## Calculated surface energy, ionisation energy and mean nearest-neighbour distance of films that contain rhodium

For 6 films that contain rhodium, the surface energy, ionisation energy and mean nearest-neighbour distance were calculated with PBEsol using Quantum ESPRESSO 7.5. The results are collected in the following table.

| crystal | crystal structure | film | surface energy (J/m²) | ionisation energy (eV) | mean nearest-neighbour distance (Å) |
|---|---|---|---|---|---|
| TaRhO4(110) | I4_1md | 4.7 Å | 1.27 | 7.142 | 1.91 |
| RhF3(11-20) | R-3c | 9.8 Å | 1.22 | 6.927 | 1.94 |
| RhO2(001) | rutile | 6.2 Å | 2.06 | 5.458 | 1.88 |
| Rh2O3(0001) | R-3c | 9.2 Å | 1.50 | 5.017 | 1.97 |
| RhAgO2(10-10) | P6_3/mmc | 13.2 Å | 1.15 | 4.734 | 2.03 |
| Cs4CuRhC4(11-20) | P-3m1 | 5.6 Å | 0.15 | 1.395 | 2.12 |

- At the two ends of the range in ionisation energy are Cs4CuRhC4(11-20), with 1.395 eV, and TaRhO4(110), with 7.142 eV.
- As a rule, the crystals whose ionisation energy is higher are those whose mean nearest-neighbour distance is smaller. The tendency is not without exceptions.
- The tendency does not hold for TaRhO4(110) and RhO2(001): with 7.142 eV the ionisation energy of TaRhO4(110) is higher than the 5.458 eV of RhO2(001), while the mean nearest-neighbour distance of TaRhO4(110), 1.91 Å, is larger than that of RhO2(001), 1.88 Å.